### Table of band gap, ionisation energy and electron affinity for films with (110) faces

The band gap, ionisation energy and electron affinity given here for 9 films with (110) faces are results of HSE06 calculations run in VASP 6.6.1. Structure relaxation had been done separately with PBE.

```
crystal        crystal structure                     film  band gap (eV)  ionisation energy (eV)  electron affinity (eV)
HgTe(110)            zinc blende                   11.8 Å           0.90                    5.35                   4.446
YSc2GaN4(110)                  –  10 Å, Ga at the surface           0.93                    5.25                   4.322
YScInN3(110)                I4mm                    9.5 Å           1.62                    4.29                   2.670
CuInS2(110)                I-42d                    7.9 Å           1.67                    5.83                   4.157
GaP(110)             zinc blende                    9.7 Å           1.69                    5.78                   4.092
InAgSe2(110)               I-42d                   10.9 Å           1.77                    6.25                   4.483
Mg5Zn2O7(110)                  –  10 Å, Zn at the surface           2.65                    6.71                   4.061
MgTe(110)            zinc blende                    6.9 Å           3.07                    6.24                   3.172
BeS(110)             zinc blende                    5.2 Å           3.26                    7.25                   3.993
```

Crystals with a higher ionisation energy tend to have a larger band gap. An exception appears when HgTe(110) is compared with YScInN3(110). With an ionisation energy of 5.35 eV against 4.29 eV, HgTe(110) has the higher ionisation energy, while its band gap (0.90 eV) is smaller than that of YScInN3(110) (1.62 eV).